Point defects in crystals that contain iodine: calculated maximum shift of a host atom and outward shift of the neighbours

In what follows, 9 point defects in crystals that contain iodine are compared by their maximum shift of a host atom and outward shift of the neighbours, all calculated with PET-OMat-S in UPET 0.3.1.

```
crystal     crystal structure                               defect  max. shift of a host atom (Å)  mean outward shift of neighbours (Å)
CuI               zinc blende         Cu vacancy, cell of 31 atoms                           0.06                                   0.0
Li4PbSe2I2             P4/mmm         Se vacancy, cell of 35 atoms                           0.14                                   0.1
CsGeI3                    R3m         Ge vacancy, cell of 44 atoms                           0.33                                   0.3
MnSbSe2I                 C2/m  Mn-on-Sb antisite, cell of 30 atoms                           0.26                                  -0.1
HfIN                        –   N vacancy, sheet, cell of 23 atoms                           0.10                                   0.0
SbTe2I                   Pmma         Sb vacancy, cell of 31 atoms                           0.71                                  -0.4
CsK3IBr3                Pm-3m         Cs vacancy, cell of 31 atoms                           0.16                                   0.0
Mg2AlIN2                I-4m2  Mg-on-Al antisite, cell of 30 atoms                           0.20                                   0.2
TlI                 CsCl type          I vacancy, cell of 31 atoms                           0.22                                   0.1
```

At the top of the range in outward shift of the neighbours stands the Ge vacancy in CsGeI3 with 0.3 Å, while the Sb vacancy in SbTe2I, with -0.4 Å, sits at the bottom. No clear connection between the maximum shift of a host atom and the outward shift of the neighbours appears in these data.